**Comparing maximum shift of a host atom and gap between filled and empty levels among selenium vacancies**

In this example we consider 11 selenium vacancies. For each of them the maximum shift of a host atom and gap between filled and empty levels were calculated at the PBE+D3(BJ) level using GPAW, and the results are collected in the following table.

<table>
<tr><th>crystal</th><th>crystal structure</th><th>defect</th><th>max. shift of a host atom (Å)</th><th>gap between filled and empty levels (eV)</th></tr>
<tr><td>TiSnSeS3</td><td>P3m1</td><td>Se vacancy, cell of 23 atoms</td><td>0.608</td><td>0.000</td></tr>
<tr><td>WMoSe3S</td><td>P3m1</td><td>Se vacancy (site 1 of 3), cell of 23 atoms</td><td>0.044</td><td>0.000</td></tr>
<tr><td>Ga5In3Te3Se5</td><td>P3m1</td><td>Se vacancy (site 1 of 5), cell of 47 atoms</td><td>0.919</td><td>0.000</td></tr>
<tr><td>HfSe2</td><td>CdI2 type</td><td>Se vacancy, +0.8% biaxial strain in the (0001) plane, cell of 26 atoms</td><td>0.317</td><td>0.000</td></tr>
<tr><td>HfSeS</td><td>P3m1</td><td>Se vacancy, cell of 26 atoms</td><td>0.296</td><td>0.000</td></tr>
<tr><td>ZrSnSe2S2</td><td>Pm</td><td>Se vacancy (next to 2 Sn and 1 Zr), cell of 23 atoms</td><td>0.298</td><td>0.026</td></tr>
<tr><td>Ga2TeSe</td><td>P3m1</td><td>Se vacancy (site 2 of 2), cell of 31 atoms</td><td>0.566</td><td>0.114</td></tr>
<tr><td>Ga7InSe8</td><td>P3m1</td><td>Se vacancy (site 1 of 8), cell of 47 atoms</td><td>0.346</td><td>0.303</td></tr>
<tr><td>GaIn3Se4</td><td>P3m1</td><td>Se vacancy (site 2 of 4), cell of 31 atoms</td><td>0.281</td><td>0.385</td></tr>
<tr><td>YGaSe3</td><td>P3m1</td><td>Se vacancy (next to 3 Ga), cell of 34 atoms</td><td>0.744</td><td>0.427</td></tr>
<tr><td>GaSe</td><td>R3m</td><td>Se vacancy (site 2 of 2), cell of 51 atoms</td><td>0.385</td><td>0.660</td></tr>
</table>

For the crystals listed, gap between filled and empty levels and maximum shift of a host atom appear to be unrelated.